A comparison of maximum atomic spin moment and mean nearest-neighbour distance across crystals that contain selenium

This section turns to 6 crystals that contain selenium, whose maximum atomic spin moment and mean nearest-neighbour distance were computed with PBE as implemented in CP2K 2026.2 and are listed in the table that follows.

```json
[
  {"crystal": "MnCrSe2", "structure": "P4/mmm", "max. spin moment of an atom (μB)": 4.8, "mean nearest-neighbour distance (Å)": 2.70},
  {"crystal": "VAl4HgSe8", "structure": "F-43m", "max. spin moment of an atom (μB)": 3.1, "mean nearest-neighbour distance (Å)": 2.57},
  {"crystal": "CrReSe6", "structure": "P4/m", "max. spin moment of an atom (μB)": 0.0, "mean nearest-neighbour distance (Å)": 2.41},
  {"crystal": "MnGe3Se2S2", "structure": "Imm2", "max. spin moment of an atom (μB)": 4.8, "mean nearest-neighbour distance (Å)": 2.62},
  {"crystal": "Al4FeHgSe8", "structure": "F-43m", "max. spin moment of an atom (μB)": 3.6, "mean nearest-neighbour distance (Å)": 2.55},
  {"crystal": "MnCdSe2", "structure": "P-3m1", "max. spin moment of an atom (μB)": 4.7, "mean nearest-neighbour distance (Å)": 2.79}
]
```

As a rough tendency, rather than a strict rule, the mean nearest-neighbour distance is larger for those crystals whose maximum atomic spin moment is larger. The comparison between MnGe3Se2S2 and MnCdSe2 does not fit this picture. The maximum atomic spin moment of MnGe3Se2S2 is 4.8 μB, larger than the 4.7 μB of MnCdSe2, but the mean nearest-neighbour distance of MnGe3Se2S2 is smaller, at 2.62 Å compared with 2.79 Å. Taken as a group, the 3 crystals that contain manganese show a mean maximum atomic spin moment of 4.8 μB, compared with 2.2 μB for the others.